## Density and mean nearest-neighbour distance of crystals of space group Fm-3m

The table below lists density and mean nearest-neighbour distance for 15 crystals of space group Fm-3m, calculated with r2SCAN-L in VASP. The column for mean atomic mass is obtained from the formula of each crystal and not from the calculations.

```json
[
  {"crystal": "Pt7Sn", "density (g/cm³)": 19.012, "mean atomic mass (u)": 185.53, "mean nearest-neighbour distance (Å)": 2.8405},
  {"crystal": "Ag3Sn", "density (g/cm³)": 9.425, "mean atomic mass (u)": 110.58, "mean nearest-neighbour distance (Å)": 2.9360},
  {"crystal": "Rh7Sn", "density (g/cm³)": 11.858, "mean atomic mass (u)": 104.89, "mean nearest-neighbour distance (Å)": 2.7488},
  {"crystal": "Ge3Sn", "density (g/cm³)": 6.592, "mean atomic mass (u)": 84.15, "mean nearest-neighbour distance (Å)": 3.0198},
  {"crystal": "Ni3Sn", "density (g/cm³)": 9.526, "mean atomic mass (u)": 73.70, "mean nearest-neighbour distance (Å)": 2.5555},
  {"crystal": "Ba2WMoO6", "density (g/cm³)": 7.944, "mean atomic mass (u)": 65.04, "mean nearest-neighbour distance (Å)": 2.1722},
  {"crystal": "TiCu3", "density (g/cm³)": 7.697, "mean atomic mass (u)": 59.63, "mean nearest-neighbour distance (Å)": 2.5566},
  {"crystal": "LaMg3", "density (g/cm³)": 3.417, "mean atomic mass (u)": 52.96, "mean nearest-neighbour distance (Å)": 3.2214},
  {"crystal": "Si3Sn", "density (g/cm³)": 4.591, "mean atomic mass (u)": 50.74, "mean nearest-neighbour distance (Å)": 2.8782},
  {"crystal": "Ti6AlSnC2", "density (g/cm³)": 5.122, "mean atomic mass (u)": 45.69, "mean nearest-neighbour distance (Å)": 2.2737},
  {"crystal": "CaHfF6", "density (g/cm³)": 3.627, "mean atomic mass (u)": 41.57, "mean nearest-neighbour distance (Å)": 2.0261},
  {"crystal": "CaSnF6", "density (g/cm³)": 3.020, "mean atomic mass (u)": 34.10, "mean nearest-neighbour distance (Å)": 2.0122},
  {"crystal": "CaZrF6", "density (g/cm³)": 2.633, "mean atomic mass (u)": 30.66, "mean nearest-neighbour distance (Å)": 2.0459},
  {"crystal": "CaTiF6", "density (g/cm³)": 2.397, "mean atomic mass (u)": 25.24, "mean nearest-neighbour distance (Å)": 1.9222},
  {"crystal": "CaSiF6", "density (g/cm³)": 2.487, "mean atomic mass (u)": 22.77, "mean nearest-neighbour distance (Å)": 1.7635}
]
```

Among these crystals the mean nearest-neighbour distance is largest for LaMg3 (3.2214 Å) and smallest for CaSiF6 (1.7635 Å). A larger mean nearest-neighbour distance mostly goes together with a higher mean atomic mass in this table. One departure from this concerns LaMg3 and Rh7Sn. Although the mean nearest-neighbour distance of LaMg3 is larger, at 3.2214 Å against 2.7488 Å, its mean atomic mass is lower, at 52.96 u against 104.89 u. Although Pt7Sn and Si3Sn are close in mean nearest-neighbour distance, at 2.8405 Å and 2.8782 Å, their mean atomic mass is 185.53 u and 50.74 u respectively. For the series CaTiF6 1.9222 Å, CaZrF6 2.0459 Å, CaHfF6 2.0261 Å, with one element changing down a group, the mean nearest-neighbour distance is not monotonic.